For 14 crystals that contain zinc, the minimum direct gaps given below were calculated with PBEsol in Elk. All structures were first relaxed with PBE and then used for these calculations. The mean atomic mass requires no calculation, since the formula alone fixes it.

| crystal | mean atomic mass (u) | minimum direct gap (eV) |
|---|---|---|
| Mg3ZnO4 (P4/mmm) | 25 | 3.2 |
| MgZnO2 (P4/mmm) | 30 | 2.5 |
| ZnS (P6_3mc) | 49 | 1.9 |
| ZnSnCl6 (R-3) | 50 | 1.7 |
| MgZnSe2 (P3m1) | 62 | 1.4 |
| CdZnS2 (P3m1) | 60 | 1.2 |
| ZnTe (zinc blende) | 96 | 1.0 |
| Zn3TeS2 (I-4m2) | 65 | 1.0 |
| ZnO (P6_422) | 41 | 0.6 |
| ZnSiN2 (R3m) | 30 | 0.6 |
| ZnCd3Se4 (P-43m) | 90 | 0.5 |
| ZnSe (P6_422) | 72 | 0.4 |
| Zn2GaCuSe4 (I-42m) | 72 | 0.3 |
| ZnTe (P6_422) | 96 | 0.2 |

The minimum direct gap ranges from 0.2 eV for ZnTe (P6_422) to 3.2 eV for Mg3ZnO4. Ordered by minimum direct gap, the crystals fall roughly into the reverse order of mean atomic mass. The trend does not hold for MgZnSe2 relative to ZnSiN2. The minimum direct gap is larger for MgZnSe2 (1.4 eV) than for ZnSiN2 (0.6 eV), while the mean atomic mass is higher for MgZnSe2 (62 u) than for ZnSiN2 (30 u). Splitting the table into the 3 crystals that contain magnesium and the rest gives a mean minimum direct gap of 2.4 eV for the first group and 0.9 eV for the second.